The table below lists the lattice thermal conductivity at 300 K and lattice parameter a of 9 crystals of space group I-42d that contain sulfur, all of which were calculated with r2SCAN in the unnamed code.

<table>
<tr><th>crystal</th><th>lattice thermal conductivity at 300 K (W/(m K))</th><th>a (Å)</th></tr>
<tr><td>MgCdS2</td><td>8.4</td><td>5.7633</td></tr>
<tr><td>ZnBeS2</td><td>19.8</td><td>5.1519</td></tr>
<tr><td>Cd2SeS</td><td>8.6</td><td>6.0062</td></tr>
<tr><td>Mg2SeS</td><td>13.8</td><td>5.8067</td></tr>
<tr><td>Zn2SeS</td><td>17.9</td><td>5.5272</td></tr>
<tr><td>MgZnS2</td><td>14.4</td><td>5.5378</td></tr>
<tr><td>MgHgS2</td><td>1.3</td><td>5.7721</td></tr>
<tr><td>CdZnS2</td><td>10.7</td><td>5.6607</td></tr>
<tr><td>AgGaS2</td><td>1.3</td><td>5.7560</td></tr>
</table>

There is a general tendency for the lattice parameter a to be smaller where the lattice thermal conductivity at 300 K is higher, even if not every crystal follows it. The comparison between Mg2SeS and AgGaS2 runs the other way. Although the lattice thermal conductivity at 300 K of Mg2SeS is higher, at 13.8 W/(m K) against 1.3 W/(m K), its lattice parameter a is larger, at 5.8067 Å against 5.7560 Å. The 4 crystals that contain zinc have a mean lattice thermal conductivity at 300 K of 15.7 W/(m K), against 6.7 W/(m K) for the remaining ones. Along MgZnS2 14.4 W/(m K), MgCdS2 8.4 W/(m K), MgHgS2 1.3 W/(m K), where only one element is replaced by the next one down its group, each step brings a drop in the lattice thermal conductivity at 300 K.